## Crystals of three elements: mean nearest-neighbour distances

Listed here are 15 crystals of three elements with their mean nearest-neighbour distances. The values come from calculations with SevenNet-0, run in SevenNet 0.13.0. The mean atomic mass is not a calculated result. It follows from the chemical formula.

```
crystal   structure  mean nearest-neighbour distance (Å)  mean atomic mass (u)
LaPd2As2     I4/mmm                               2.7146                 100.3
Sc4HgPb       P-6m2                               2.9929                  97.9
Ba3PbO4        Amm2                               2.5540                  85.4
Ni2Cu3Ir       P3m1                               2.5118                  83.4
Cs3YbF6       Fm-3m                               2.5258                  68.6
LaCuS2       P2_1/c                               2.4710                  66.6
NbBiO4        P-4m2                               2.1457                  61.0
BiVO4          C2/c                               1.9362                  54.0
BaCuO3     P6_3/mmc                               2.1255                  49.8
CdCuF4       I4/mcm                               1.9937                  42.0
ZrTiSi4        Pmmn                               2.5489                  41.9
Ca2SO        P4/mmm                               2.6715                  32.1
SiGeO4     P2_12_12                               1.8240                  27.5
ZrSi3O8          C2                               1.6562                  25.3
CaAlF5         C2/c                               1.8748                  23.2
```

Crystals with a larger mean nearest-neighbour distance tend to have a higher mean atomic mass as well. Ca2SO runs against this tendency: its mean nearest-neighbour distance of 2.6715 Å is larger than that of LaCuS2 (2.4710 Å), yet its mean atomic mass, 32.1 u, is lower than the 66.6 u of LaCuS2. Similar mean nearest-neighbour distance does not imply similar mean atomic mass: LaPd2As2 (2.7146 Å, 100.3 u) and Ca2SO (2.6715 Å, 32.1 u) show this. Of the crystals listed, Sc4HgPb has the largest mean nearest-neighbour distance, 2.9929 Å, and ZrSi3O8 the smallest, 1.6562 Å.